# Calculated surface energy and mean nearest-neighbour distance of films that contain aluminium

This table contains 6 films that contain aluminium. For each, the surface energy and mean nearest-neighbour distance were calculated with EAM in LAMMPS 22 Jul 2025.

| crystal | crystal structure | film | surface energy (J/m²) | mean nearest-neighbour distance (Å) |
|---|---|---|---|---|
| Al4Cu3(100) | C2/m | 13.1 Å | 1.215 | 2.552 |
| AlPt(110) | P4/mmm | 11.4 Å | 1.352 | 2.676 |
| AlCo(110) | CsCl type | 16.2 Å | 2.838 | 2.408 |
| AlAg8(001) | I4/mmm | 6.1 Å | 0.982 | 2.836 |
| Al3Cu(010) | R-3m | 7.0 Å | 1.177 | 2.589 |
| Al2Cu(100) | I4/mcm | 6.0 Å | 1.280 | 2.521 |

The mean nearest-neighbour distance and the surface energy tend to move in opposite directions: where the mean nearest-neighbour distance is larger, the surface energy is mostly lower. AlPt(110) and Al4Cu3(100) depart from this tendency. The mean nearest-neighbour distance of AlPt(110) is larger (2.676 Å against 2.552 Å), but its surface energy is higher (1.352 J/m² against 1.215 J/m²).